This table holds calculated band gaps for 15 crystals that contain indium. The method is mBJ, and the program is VASP 6.6.1. Structure relaxation was done separately, with PBEsol. Mean atomic mass is given for reference. It is determined by the formula, not computed.

```
crystal	structure	band gap (eV)	mean atomic mass (u)
Sc2Al4GaInO12	P1	5.537	29
Al2GaInO6	R32	4.830	33
ScAl2InN4	Pm	3.248	34
In2Si2O7	C2/m	5.074	36
YSc2InO6	R32	4.125	39
YSc3InN5	I4mm	1.107	41
ScInN2	P-4m2	2.390	47
AlGaIn2N4	Pc	1.936	48
ScIn3O6	R32	4.038	49
Ga2InN3	R3	1.982	49
GaInCu2S4	I-4	1.093	55
In2AsP	P3m1	1.049	84
In4As3P	Amm2	0.793	89
NaInTe2	I4/mcm	1.242	98
AlIn3Sb4	P3m1	0.699	107
```

The band gap ranges from 0.699 eV for AlIn3Sb4 up to 5.537 eV for Sc2Al4GaInO12. Crystals with a higher mean atomic mass mostly have a smaller band gap.

YSc3InN5 and ScIn3O6 are one counterexample. The mean atomic mass of ScIn3O6 (49 u) is higher than that of YSc3InN5 (41 u), but the band gap of ScIn3O6 (4.038 eV) is larger than that of YSc3InN5 (1.107 eV). The same thing happens with YSc2InO6 and ScAl2InN4. The mean atomic mass of YSc2InO6 is higher (39 u against 34 u), but its band gap, 4.125 eV, is larger than that of ScAl2InN4, which is 3.248 eV. If we group by whether the crystals contain oxygen, the 5 that do average 4.721 eV in band gap, and the others 1.554 eV. Some of these crystals exist only on paper, and calculations like these do not tell whether all of them can be made.